Table of maximum gap near the Fermi level and distance to the site's neighbours for point defects in crystals that contain sulfur

This table collects our PBEsol results for the maximum gap near the Fermi level and distance to the site's neighbours of 10 point defects in crystals that contain sulfur. We run all calculations in Quantum ESPRESSO.

```
crystal  crystal structure                                                               defect  max. gap near the Fermi level (eV)  mean distance to neighbours (Å)
NaCrS2                R-3m                                           Ni-doped, cell of 28 atoms                                0.38                             2.34
AlPbS2F             P4/mmm                                                              16.7% O                                0.57                             1.77
ZnHgS2                P3m1                                           Li-doped, cell of 36 atoms                                0.67                             2.35
CuCSN               P6_3mc                                           Cd-doped, cell of 32 atoms                                1.07                             2.22
NbReS4                   –                                                      16.7% Ta, sheet                                1.41                             2.43
TaCu3S4              P-43m                                           Sb-doped, cell of 32 atoms                                1.47                             2.62
WS2                      –                                                       14.3% V, sheet                                1.55                             2.35
CaLa2S4              I-42d                                            Y-doped, cell of 28 atoms                                1.85                             2.90
SrS              rock salt                                            I-doped, cell of 32 atoms                                2.27                             3.18
Mg2SO               P4/mmm  Cl-doped, +0.5% biaxial strain in the (001) plane, cell of 32 atoms                                2.96                             2.46
```

Sorting the rows by maximum gap near the Fermi level shows that the distance to the site's neighbours mostly grows along with it, so a larger maximum gap near the Fermi level tends to mean a larger distance to the site's neighbours. Cl-doped Mg2SO and Y-doped CaLa2S4 go against this tendency: Cl-doped Mg2SO has the larger maximum gap near the Fermi level (2.96 eV against 1.85 eV), yet its distance to the site's neighbours is smaller, 2.46 Å against 2.90 Å. Of all entries, I-doped SrS shows the largest distance to the site's neighbours (3.18 Å) and AlPbS2F with 16.7% O the smallest distance to the site's neighbours (1.77 Å).